Table: change in volume per atom and distance to the site's neighbours of point defects in crystals that contain nitrogen

For 9 point defects in crystals that contain nitrogen, the table lists change in volume per atom and distance to the site's neighbours. These are calculated values, obtained with PET-OMAD-S in UPET 0.3.1.

| crystal | crystal structure | defect | change in volume (%) | mean distance to neighbours (Å) |
|---|---|---|---|---|
| Ti2AlN | P6_3/mmc | Sn-doped, cell of 32 atoms | 1.9 | 2.4838 |
| TaMoCN | P3m1 | 11.1% Sb | 1.9 | 2.4327 |
| ZrTi5N6 | P-3m1 | 16.7% B | 3.4 | 2.2731 |
| HfTiCN | P4/mmm | 12.5% Zr, +0.5% biaxial strain in the (001) plane | 0.1 | 2.2429 |
| TaMoN2 | Pmm2 | 6.25% O | 0.4 | 2.2344 |
| Ta2W3CN4 | P-6m2 | O-doped, cell of 40 atoms | -0.3 | 2.2269 |
| HfWN | P31m | O-doped, cell of 27 atoms | 0.2 | 2.1572 |
| Ga4P3N | Cm | 8.33% C | -3.2 | 2.0122 |
| GaAlN2 | P-4m2 | 12.5% Ge | -0.1 | 1.8881 |

There is a general tendency for the change in volume per atom to be larger where the distance to the site's neighbours is larger. Sn-doped Ti2AlN goes against this: its distance to the site's neighbours is larger than that of ZrTi5N6 with 16.7% B (2.4838 Å against 2.2731 Å), yet its change in volume per atom is smaller (1.9 % against 3.4 %).

The change in volume per atom ranges from -3.2 % for Ga4P3N with 8.33% C up to 3.4 % for ZrTi5N6 with 16.7% B. Split the table into the 3 crystals that contain titanium and the rest, and the mean change in volume per atom is 1.8 % in the first group and -0.2 % in the second.